Crystals that contain calcium and their mean nearest-neighbour distance and band gap

Here we have 16 crystals that contain calcium, and for each of them the mean nearest-neighbour distance and band gap as calculated with optB88-vdW. The calculations were run in VASP 6.6.1.

<table>
<tr><th>crystal</th><th>structure</th><th>mean nearest-neighbour distance (Å)</th><th>band gap (eV)</th></tr>
<tr><td>Ca2PI</td><td>R-3m</td><td>2.9749</td><td>1.6</td></tr>
<tr><td>CaS</td><td>rock salt</td><td>2.8407</td><td>2.4</td></tr>
<tr><td>SrCaTi2O6</td><td>Fm-3m</td><td>2.1109</td><td>1.9</td></tr>
<tr><td>CaPbB4C4</td><td>I422</td><td>1.7983</td><td>0.4</td></tr>
<tr><td>Ca2GaSbO6</td><td>P4/mmm</td><td>2.0760</td><td>1.0</td></tr>
<tr><td>CaAl2Ge2</td><td>P-3m1</td><td>2.6459</td><td>0.0</td></tr>
<tr><td>CaMg3</td><td>Fm-3m</td><td>3.2174</td><td>0.0</td></tr>
<tr><td>Ca3GaO</td><td>Pm-3m</td><td>2.5766</td><td>0.0</td></tr>
<tr><td>Ca2N</td><td>R-3m</td><td>2.4184</td><td>0.0</td></tr>
<tr><td>Ca2ZnN2</td><td>I4/mmm</td><td>2.0605</td><td>0.7</td></tr>
<tr><td>Ca2ScBiO6</td><td>R-3</td><td>2.1488</td><td>2.1</td></tr>
<tr><td>CaZrO3</td><td>cubic perovskite</td><td>2.2327</td><td>3.4</td></tr>
<tr><td>Ca2TeSe</td><td>P-6m2</td><td>3.0600</td><td>1.7</td></tr>
<tr><td>CaBe2P2</td><td>P-3m1</td><td>2.3657</td><td>0.9</td></tr>
<tr><td>CaSe</td><td>rock salt</td><td>2.9635</td><td>2.1</td></tr>
<tr><td>CaC2</td><td>I4/mmm</td><td>1.6902</td><td>1.4</td></tr>
</table>

We see no systematic link between the mean nearest-neighbour distance and the band gap among these crystals.